## Calculated electron affinity, minimum direct gap and energy above the bulk for sheets that contain sulfur

Using Quantum ESPRESSO with rVV10, we calculated the electron affinity, minimum direct gap and energy above the bulk for 8 sheets that contain sulfur. The table shows what came out.

| crystal | form | electron affinity (eV) | minimum direct gap (eV) | energy above the bulk (J/m²) |
|---|---|---|---|---|
| MoS2 | single layer | 4.5 | 1.63 | 0.5 |
| PdS2 | single layer | 4.6 | 1.60 | 0.5 |
| SnS | single layer | 3.3 | 1.58 | 0.6 |
| Ge2SeS | single layer | 3.4 | 1.44 | 0.5 |
| GeS | 5 layers | 3.7 | 1.44 | 0.6 |
| PtGeSe2S2 | 2 layers | 5.0 | 1.10 | 0.5 |
| HfS2 | 4 layers | 6.1 | 1.04 | 0.4 |
| GeSnBi4S8 | 2 layers | 5.4 | 0.66 | 0.4 |

HfS2 has the largest electron affinity here, 6.1 eV, while SnS has the smallest electron affinity, 3.3 eV. Crystals with a higher energy above the bulk mostly have a smaller electron affinity. Not every pair fits. GeS has an energy above the bulk of 0.6 J/m² and Ge2SeS one of 0.5 J/m², so the energy above the bulk of GeS is higher, but the electron affinity of GeS is larger: 3.7 eV, compared with 3.4 eV for Ge2SeS.